## Crystals of space group Pa-3: maximum zone-centre phonon frequency without LO shift and volume per atom

All values in this table were calculated with PBE, using GPAW. It covers the maximum zone-centre phonon frequency without LO shift and volume per atom of 9 crystals of space group Pa-3.

| crystal | max. phonon at Γ, no LO shift (cm⁻¹) | volume per atom (Å³) |
|---|---|---|
| PdAs2 | 250.05 | 18.715 |
| IrSe2 | 225.90 | 18.798 |
| HgSe2 | 253.21 | 26.875 |
| PdSb2 | 181.49 | 23.524 |
| RuSe2 | 267.46 | 17.960 |
| BaSb2 | 199.08 | 46.872 |
| ZnS2 | 479.77 | 17.928 |
| PtAs2 | 270.87 | 18.560 |
| HgS2 | 468.38 | 23.232 |

Crystals with a larger volume per atom generally had a lower maximum zone-centre phonon frequency without LO shift. Against the tendency, HgSe2 shows a larger volume per atom than IrSe2 (26.875 Å³ vs. 18.798 Å³), while its maximum zone-centre phonon frequency without LO shift is higher (253.21 cm⁻¹ vs. 225.90 cm⁻¹). Another departure from the tendency was recorded for HgS2 against PdAs2. Although HgS2 had the larger volume per atom of the two (23.232 Å³ versus 18.715 Å³), its maximum zone-centre phonon frequency without LO shift was higher than that of PdAs2 (468.38 cm⁻¹ versus 250.05 cm⁻¹). PdSb2 and HgS2 had nearly the same volume per atom (23.524 Å³ and 23.232 Å³) but clearly different maximum zone-centre phonon frequency without LO shift: 181.49 cm⁻¹ against 468.38 cm⁻¹. The volume per atom ranged from 17.928 Å³ for ZnS2 to 46.872 Å³ for BaSb2.